For each of 10 point defects in crystals that contain titanium, we calculated the density of states near the Fermi level and maximum shift of a host atom with PBE, using VASP, and the results are collected in the table below.

<table>
<tr><th>crystal</th><th>crystal structure</th><th>defect</th><th>DOS within 0.4 eV of the Fermi level (states/eV per atom)</th><th>max. shift of a host atom (Å)</th></tr>
<tr><td>TiTaNbC3</td><td>I4mm</td><td>Ti-on-Nb antisite, cell of 30 atoms</td><td>0.325</td><td>0.02</td></tr>
<tr><td>ZrTiN2</td><td>R-3m</td><td>N vacancy, cell of 27 atoms</td><td>0.412</td><td>0.12</td></tr>
<tr><td>ScTi3N4</td><td>Pm-3m</td><td>Ti vacancy, cell of 31 atoms</td><td>0.322</td><td>0.13</td></tr>
<tr><td>HfTi2N3</td><td>I4/mmm</td><td>N vacancy (next to 1 Hf and 5 Ti), cell of 29 atoms</td><td>0.430</td><td>0.10</td></tr>
<tr><td>Hf4TiCN4</td><td>R3m</td><td>C-on-N antisite (site 3 of 4), cell of 30 atoms</td><td>0.276</td><td>0.02</td></tr>
<tr><td>TiCoNiSi6</td><td>P3m1</td><td>Ti-on-Ni antisite, cell of 36 atoms</td><td>0.381</td><td>0.35</td></tr>
<tr><td>TiAlC2</td><td>R-3m</td><td>Al-on-Ti antisite, cell of 28 atoms</td><td>0.441</td><td>0.02</td></tr>
<tr><td>HfTiCN</td><td>P4/mmm</td><td>N vacancy, +0.5% biaxial strain in the (001) plane, cell of 31 atoms</td><td>0.304</td><td>0.12</td></tr>
<tr><td>Ti4AlCdC2</td><td>P-6m2</td><td>Al vacancy, cell of 31 atoms</td><td>0.655</td><td>0.03</td></tr>
<tr><td>Ti3Ta3C4N2</td><td>P4mm</td><td>C vacancy (site 3 of 4), cell of 47 atoms</td><td>0.377</td><td>0.13</td></tr>
</table>

We looked for a connection between maximum shift of a host atom and density of states near the Fermi level in these data but found none that is clear.